## Computed elastic constant C11, Young's modulus, Poisson's ratio and formation energy for crystals that contain hafnium

Here we look at 11 crystals that contain hafnium. For each one, the elastic constant C11, Young's modulus, Poisson's ratio and formation energy were computed with PBEsol, using VASP, and the results are collected in the table.

```
crystal    structure  C11 (GPa)  Young's modulus (GPa)  Poisson's ratio  formation energy (eV/atom)
HfV3C4         Pm-3m     627.60                 495.38            0.219                      −0.506
Hf3VN4        P4/mmm     527.65                 407.12            0.269                      −1.744
Hf3VC4         Pm-3m     557.06                 460.23            0.206                      −0.779
Hf2Cu         I4/mmm     218.77                 157.90            0.299                      −0.161
Hf2Al3Ir        R-3m     281.50                 249.22            0.246                      −0.705
HfNbGe2       P4/mmm     211.19                 145.57            0.327                      −0.386
HfTiPb2O6     P4/mmm     310.40                 243.51            0.280                      −2.506
Hf2Al3Rh        R-3m     263.44                 227.78            0.250                      −0.676
CaHfZnIr       F-43m     164.33                  95.86            0.366                      −0.314
HfVMn2       Heusler     384.59                 202.41            0.333                      −0.169
BaHfZn2       P4/mmm      75.16                  76.67            0.278                      −0.064
```

Of all the crystals listed, HfV3C4 has the highest elastic constant C11 and BaHfZn2 the lowest elastic constant C11, with 627.60 GPa and 75.16 GPa. As a rough rule, crystals with a higher Young's modulus also tend to have a higher elastic constant C11. Not every pair follows this rule. Hf2Al3Ir has a higher Young's modulus than HfVMn2 (249.22 GPa against 202.41 GPa), yet its elastic constant C11 is lower: 281.50 GPa against 384.59 GPa. Splitting the table helps here. Crystals that contain vanadium, 4 in all, average 524.23 GPa in elastic constant C11, and the rest average 217.83 GPa.